Computed transverse speed of sound and volume per atom of crystals that contain germanium

The table lists transverse speed of sound and volume per atom for 11 crystals that contain germanium. I calculated all values with MACE-MPA-0 in MACE.

```
crystal              structure  transverse speed of sound (km/s)  volume per atom (Å³)
GeSiO3        cubic perovskite                              4.70                  9.52
ZrTiGe                    Cmcm                              3.17                 18.33
ZnCo4Ge3                    R3                              3.04                 12.43
Ni4Si3Ge                    R3                              2.81                 11.65
NiPdIr2Si3Ge                Pm                              2.67                 14.39
GaRu3Ge2                P6/mmm                              2.40                 16.86
Ni3PtSi4Ge4             I4/mmm                              2.25                 15.56
GeSn3C2                     Cm                              2.16                 20.01
Pd2PtRuGe4                  Pm                              2.15                 16.21
GeSnS2                      Cm                              1.77                 23.24
GePb3C2                 C222_1                              1.66                 22.72
```

The transverse speed of sound and the volume per atom tend to move in opposite directions here. ZrTiGe and NiPdIr2Si3Ge go against this. ZrTiGe has the higher transverse speed of sound (3.17 km/s against 2.67 km/s), yet its volume per atom is larger: 18.33 Å³ against 14.39 Å³. 4 crystals contain silicon. Their volume per atom averages 12.78 Å³, against 18.54 Å³ for the remaining ones.